The table below lists c-axis lattice thermal conductivity at 300 K, formation energy, density and lattice parameter a for 14 crystals with the wurtzite structure, all calculated with PET-OMat-S in UPET 0.3.1.

| crystal | c-axis lattice thermal conductivity at 300 K (W/(m K)) | formation energy (eV/atom) | density (g/cm³) | a (Å) |
|---|---|---|---|---|
| AlP | 76 | −0.6259 | 2.3 | 3.89 |
| MgS | 35 | −1.4281 | 2.0 | 4.06 |
| BeTe | 58 | −0.3756 | 5.0 | 4.00 |
| ZnS | 33 | −0.8182 | 4.0 | 3.85 |
| InN | 118 | 0.0319 | 6.6 | 3.58 |
| MgTe | 13 | −0.8821 | 3.7 | 4.61 |
| ZnSe | 14 | −0.7095 | 5.1 | 4.05 |
| MgSe | 21 | −1.2554 | 3.2 | 4.26 |
| ZnTe | 13 | −0.4744 | 5.4 | 4.36 |
| BAs | 726 | 0.0036 | 5.1 | 3.39 |
| InSb | 11 | −0.1125 | 5.4 | 4.69 |
| CdSe | 9 | −0.6249 | 5.3 | 4.39 |
| AlN | 253 | −1.4665 | 3.2 | 3.13 |
| InAs | 21 | −0.2323 | 5.3 | 4.37 |

If you compare crystals two at a time, the one with the higher c-axis lattice thermal conductivity at 300 K mostly has the smaller lattice parameter a. The tendency does not hold for BeTe and ZnS. The c-axis lattice thermal conductivity at 300 K is 58 W/(m K) for BeTe and 33 W/(m K) for ZnS, while the lattice parameter a is 4.00 Å and 3.85 Å respectively, so the lattice parameter a of BeTe is larger.